The following 13 crystals of space group Cmcm were calculated with r2SCAN. The program was VASP 6.6.1. The table shows their band gap on the k-point mesh and maximum atomic spin moment. A prior relaxation with PBE+U provided the crystal structures. Gaps under 0.1 eV are given as zero.

```
crystal     gap on the k-point mesh (eV)  max. spin moment of an atom (μB)
HfNiAgF7                             2.9                              1.79
Li2Ta2MnO7                           2.5                              4.56
KMnSnF7                              2.3                              4.63
Na4FeAuO5                            1.9                              4.01
CsHfFeF7                             1.4                              3.73
RbHfFeF7                             1.3                              3.73
KHfFeF7                              1.1                              3.73
Tl2CoF5                              1.0                              3.18
BaMnGe2O7                            1.0                              2.52
HfCo2O5                              0.4                              3.02
CoCuAsO4                             0.3                              2.68
K3VF8                                0.2                              0.01
Lu3CrPbO8                            0.0                              1.02
```

Among these crystals, the maximum atomic spin moment of KMnSnF7 is largest, namely 4.63 μB. That of K3VF8 is smallest, namely 0.01 μB. The band gap on the k-point mesh and the maximum atomic spin moment tend to rise together. Where the band gap on the k-point mesh is larger, the maximum atomic spin moment is mostly larger too. HfNiAgF7 is an exception. Its band gap on the k-point mesh is larger than that of KHfFeF7 (2.9 eV against 1.1 eV). Yet its maximum atomic spin moment, 1.79 μB, is smaller than that of KHfFeF7, 3.73 μB. Consider the 3 crystals that contain manganese. Their mean maximum atomic spin moment is 3.90 μB. The remaining crystals average 2.69 μB.